### Crystals that contain scandium, with formation energy, density and band gap

This table holds calculated formation energy, density and band gap for 12 crystals that contain scandium. The method is LDA, and the program is GPAW 26.7.0. Mean atomic mass is given for reference. It is determined by the formula, not computed.

```
crystal     structure  formation energy (eV/atom)  density (g/cm³)  mean atomic mass (u)  band gap (eV)
MgSc4ZnO8       F-43m                      -3.457             4.14                  28.4           3.63
Sc5GaN6         P-6m2                      -1.857             4.21                  31.5           0.86
ScAs        rock salt                      -1.466             5.18                  59.9           0.00
ScCu2Si2       I4/mmm                      -0.568             5.45                  45.6           0.00
ScGaCdC2        P-4m2                       0.838             5.59                  50.2           0.00
Sc3Ga3In2       P-6m2                      -0.377             6.03                  71.7           0.00
ScFeGe          P-62m                      -0.669             6.73                  57.8           0.00
YScGa10Co2       Pmmm                      -0.539             7.20                  67.8           0.00
ScAgGe          P-62m                      -0.668             7.23                  75.2           0.00
Sc3RhRu2        P-3m1                      -0.723             7.88                  73.3           0.00
YScGa10Pt2       Pmmm                      -0.601             8.48                  87.2           0.00
YSc3Pt4Sb4      P-43m                      -1.219             9.86                 124.3           0.66
```

Crystals with a larger band gap mostly have a lower formation energy. ScAs and YSc3Pt4Sb4 are one counterexample. The band gap of YSc3Pt4Sb4 (0.66 eV) is larger than that of ScAs (0.00 eV), but the formation energy of YSc3Pt4Sb4 (-1.219 eV/atom) is higher than that of ScAs (-1.466 eV/atom). The formation energy ranges from -3.457 eV/atom for MgSc4ZnO8 up to 0.838 eV/atom for ScGaCdC2.

With LDA, volumes usually come out a little small, and densities correspondingly a little high.